The 18 crystals that contain tellurium in the table below were calculated with PBEsol in SIESTA, and for each we give the volume per atom and formation energy.

| crystal | structure | volume per atom (Å³) | formation energy (eV/atom) |
|---|---|---|---|
| Mg3Te2Se | Immm | 24.4 | -0.985 |
| Mg3Te2S | C2/m | 23.3 | -1.044 |
| TaCu3Te2Se2 | Cmm2 | 23.8 | -0.242 |
| Ge2SnTeSe2 | Imm2 | 25.6 | -0.275 |
| Cd3Te2Se | P-6m2 | 25.5 | -0.241 |
| Ga6SbPTe4 | C2/m | 23.4 | -0.152 |
| ZnBeHg2Te4 | Pmm2 | 30.1 | -0.145 |
| CuGe4Te2Se3 | R3m | 22.5 | -0.138 |
| LiGaTe2 | R-3m | 24.1 | -0.485 |
| Zn2TeSe | R3m | 25.8 | -0.408 |
| Hg3PbTe3Se | P4/mmm | 27.6 | -0.192 |
| Na3SbTe4 | Pm-3m | 29.8 | -0.196 |
| PtMoTe4 | P-3m1 | 25.1 | -0.110 |
| NiRh2Te4 | Cm | 21.5 | -0.235 |
| Zn4Hg4Te5S3 | P3m1 | 28.2 | -0.274 |
| MgZnHg2Te4 | Pmm2 | 33.4 | -0.324 |
| Cd4SnTeSe4 | R3m | 24.1 | -0.456 |
| InCuTe2 | I-42d | 29.9 | -0.132 |

Looking at the formation energy, the largest value belongs to PtMoTe4 (-0.110 eV/atom) and the smallest to Mg3Te2S (-1.044 eV/atom). We find no clear relation between the formation energy and the volume per atom in this table. The mean formation energy is -0.784 eV/atom among the 3 entries that contain magnesium and -0.245 eV/atom among those that do not.